### Density, electronic permittivity and band gap for a set of crystals that contain caesium

For 9 crystals that contain caesium, the density, electronic permittivity and band gap were calculated with PBEsol, using the unnamed code. The values are collected below.

<table>
<tr><th>crystal</th><th>density (g/cm³)</th><th>electronic relative permittivity</th><th>band gap (eV)</th></tr>
<tr><td>Cs2O (R-3m)</td><td>4.6</td><td>4.603</td><td>0.929</td></tr>
<tr><td>CsKAgSbCl6 (F-43m)</td><td>3.5</td><td>4.798</td><td>1.101</td></tr>
<tr><td>CsRbH2 (P4/mmm)</td><td>3.2</td><td>3.128</td><td>1.893</td></tr>
<tr><td>CsKAg4IBrCl4 (Pm)</td><td>4.4</td><td>3.507</td><td>2.093</td></tr>
<tr><td>Cs3TlSn2Cl12 (P-4m2)</td><td>3.9</td><td>3.204</td><td>2.516</td></tr>
<tr><td>Cs2ZrBr6 (Fm-3m)</td><td>4.4</td><td>3.637</td><td>2.718</td></tr>
<tr><td>CsRbPb2Cl6 (Pmn2_1)</td><td>4.5</td><td>3.543</td><td>3.143</td></tr>
<tr><td>CsPH2O4 (P2_1)</td><td>3.3</td><td>2.440</td><td>5.284</td></tr>
<tr><td>Cs2SnF6 (Fm-3m)</td><td>4.3</td><td>2.134</td><td>5.775</td></tr>
</table>

- Crystals with a larger band gap mostly have a lower electronic permittivity, though not in every case.
- Compare Cs2ZrBr6 and CsRbH2: the band gap is 2.718 eV for Cs2ZrBr6 and 1.893 eV for CsRbH2, while the electronic permittivity is 3.637 and 3.128. So here the larger band gap goes with the higher electronic permittivity.
- No crystal here has an electronic permittivity above that of CsKAgSbCl6, which is 4.798, and none has one below that of Cs2SnF6, which is 2.134.